**Calculated volume per atom, density and formation energy of crystals of three elements**

For 9 crystals of three elements we calculated the volume per atom, density and formation energy with r2SCAN, using the unnamed code. The results are collected in the table below.

| crystal | structure | volume per atom (Å³) | density (g/cm³) | formation energy (eV/atom) |
|---|---|---|---|---|
| Cd2PCl | R3m | 28.01 | 4.3 | -0.50 |
| ZnPb3Te4 | P-43m | 42.53 | 5.8 | -0.29 |
| Zr5TiO6 | P-6 | 12.43 | 6.7 | -2.87 |
| HgCdSe2 | R3m | 29.19 | 6.7 | -0.51 |
| TiWO4 | Pmma | 11.36 | 7.2 | -2.58 |
| Ta2Nb3P5 | R-3m | 16.17 | 8.2 | -0.62 |
| ThGa4Co | Cmcm | 17.65 | 8.9 | -0.47 |
| Ta4NbC4 | I4/m | 12.16 | 13.1 | -0.75 |
| Hf3W3C5 | Cm | 12.20 | 14.2 | -0.56 |

In general, the volume per atom tends to be larger where the formation energy is higher. This tendency is not without exceptions. ThGa4Co has a higher formation energy than HgCdSe2 (-0.47 eV/atom against -0.51 eV/atom), yet its volume per atom is smaller (17.65 Å³ against 29.19 Å³). The largest volume per atom in the table is that of ZnPb3Te4 (42.53 Å³), and the smallest is that of TiWO4 (11.36 Å³).